Films that contain oxygen: calculated band gap and electron affinity

Listed below are 11 films that contain oxygen together with their band gap and electron affinity, as calculated with PBE+D3 in CP2K. All structures were first relaxed with PBEsol and then used as they were.

```
crystal         crystal structure    film  band gap (eV)  electron affinity (eV)
La2O3(10-11)                P-3m1   8.9 Å            1.3                     0.9
GaInO3(0001)                  R-3  14.1 Å            1.8                     4.5
MgZn3O4(11-20)               P3m1   4.9 Å            1.9                     4.0
SrCa3O4(010)                 C2/m   3.4 Å            2.3                     1.3
SiGeO4(010)                  Cmmm  12.3 Å            2.3                     5.4
SnSiO4(110)                C222_1  10.2 Å            2.5                     6.1
LaAgO2(11-20)                R-3m   7.6 Å            2.5                     1.7
LaGaO3(001)                  Pnma  11.0 Å            2.5                     3.6
SnPbOF2(100)                 Pmmn   8.0 Å            2.7                     3.2
Ga2O3(0001)                  R-3c   9.0 Å            2.9                     4.1
LaAlO3(11-20)                R-3c  10.7 Å            3.6                     2.6
```

In this set, no crystal exceeds LaAlO3(11-20) in band gap (3.6 eV), and none falls below La2O3(10-11) (1.3 eV). No clear connection between the electron affinity and the band gap emerges from these data.